The maximum atomic spin moment and maximum gap near the Fermi level of 9 point defects in crystals that contain zirconium follow, all computed in SIESTA with AM05. All structures were relaxed with PBEsol before these calculations.

| crystal | crystal structure | defect | max. spin moment of an atom (μB) | max. gap near the Fermi level (eV) |
|---|---|---|---|---|
| ZrTiPb2O6 | P4mm | O vacancy (next to 1 Ti), cell of 29 atoms | 0.028 | 1.751 |
| ZrHfSi2O8 | I-4m2 | Bi-doped, cell of 36 atoms | 0.266 | 2.752 |
| ZrHfGeSnO8 | I-4 | Al-doped, cell of 48 atoms | 0.112 | 3.468 |
| ZrHf2TiO8 | Pm | 12.5% N | 0.472 | 1.799 |
| Zr2HfTiO8 | I-4 | Zr vacancy (4-fold site), cell of 23 atoms | 0.591 | 2.866 |
| Ba2ZrHfO6 | P4/mmm | N-doped, cell of 30 atoms | 0.635 | 2.232 |
| ZrHfO4 | P-4m2 | Hf vacancy, cell of 23 atoms | 0.658 | 3.084 |
| ZrHfTiGeO8 | I-4 | Nb-doped, cell of 48 atoms | 0.727 | 2.980 |
| Ba3ZrSn2O9 | P-3m1 | Sn vacancy, cell of 44 atoms | 0.395 | 3.238 |

The maximum gap near the Fermi level ranges from 1.751 eV for the O vacancy in ZrTiPb2O6 to 3.468 eV for Al-doped ZrHfGeSnO8. The maximum atomic spin moment and the maximum gap near the Fermi level show no clear relation here. The 4 crystals that contain titanium have a mean maximum gap near the Fermi level of 2.349 eV, the rest 2.955 eV.